**Calculated maximum gap near the Fermi level and substitution energy of point defects in crystals that contain molybdenum**

This table presents the maximum gap near the Fermi level and substitution energy of 12 point defects in crystals that contain molybdenum. The values were computed with PBE+D3(BJ) using GPAW 26.7.0.

```
crystal     crystal structure                                                               defect  max. gap near the Fermi level (eV)  substitution energy (eV)
WMoTeSe3                 P3m1                                           Sb-doped, cell of 36 atoms                               0.504                     1.046
WMo3Se7S                 P3m1                                           Br-doped, cell of 36 atoms                               0.480                     1.013
MoSeS                      Cm                                            P-doped, cell of 24 atoms                               0.372                     1.593
WMo2Se3S3                  Cm                                           Sb-doped, cell of 27 atoms                               0.575                     1.808
MoTeS                      Cm                                            V-doped, cell of 27 atoms                               0.552                     0.105
W3MoSe8                  Pmm2                                            P-doped, cell of 24 atoms                               0.438                     1.135
WMoTeS3                  P3m1                                            P-doped, cell of 24 atoms                               0.327                     1.499
Mo2SeS3                  C2/m                                            W-doped, cell of 24 atoms                               0.705                     0.208
WMo3Te2Se6               P3m1                                           Bi-doped, cell of 36 atoms                               0.377                     1.252
WMoS4                     R3m   As-doped, +1% biaxial strain in the (0001) plane, cell of 24 atoms                               0.249                     2.039
WMoSeS3                    Pm                                           Br-doped, cell of 24 atoms                               0.592                     1.046
MoS2                 P6_3/mmc  P-doped, +1.5% biaxial strain in the (0001) plane, cell of 24 atoms                               0.266                     1.670
```

At the upper end of the range of maximum gaps near the Fermi level stands W-doped Mo2SeS3 with 0.705 eV, and at the lower end As-doped WMoS4 with 0.249 eV. As a rule, those crystals whose maximum gap near the Fermi level is larger have a substitution energy that is lower.

Not every crystal fits. Sb-doped WMo2Se3S3 has a larger maximum gap near the Fermi level than P-doped W3MoSe8 (0.575 eV against 0.438 eV), but a higher substitution energy (1.808 eV against 1.135 eV). Splitting the table into the 8 crystals that contain selenium and the remainder gives mean maximum gaps near the Fermi level of 0.505 eV and 0.349 eV, respectively. Each defect is taken to be neutral, and its energy is for atoms exchanged with the pure elements.